For 10 crystals that contain sulfur, VASP calculations at the PBEsol level give the electronic permittivity, Poisson's ratio and transverse speed of sound shown below.

| crystal | electronic relative permittivity | Poisson's ratio | transverse speed of sound (km/s) |
|---|---|---|---|
| CdSO4 (I-4) | 2.40 | 0.36 | 1.058 |
| BaSO4 (Cmcm) | 2.62 | 0.34 | 2.100 |
| CdSO4 (Cmcm) | 3.18 | 0.30 | 2.518 |
| NaLi5S3 (Imm2) | 3.87 | 0.24 | 3.733 |
| Mg3TeSeS (P3m1) | 4.95 | 0.36 | 2.131 |
| NaLi2Y3S6 (C2/m) | 5.86 | 0.24 | 3.095 |
| AlS (Pnnm) | 6.08 | 0.28 | 2.700 |
| NbAg3Te2S2 (Cmm2) | 6.81 | 0.29 | 1.617 |
| ZnAlPS (R3m) | 7.14 | 0.29 | 3.526 |
| TiAg4S4 (I-42m) | 8.19 | 0.39 | 1.598 |

Electronic permittivity ranges from 2.40 for CdSO4 (I-4) to 8.19 for TiAg4S4. Sorting by electronic permittivity leaves the transverse speed of sound without a clear pattern.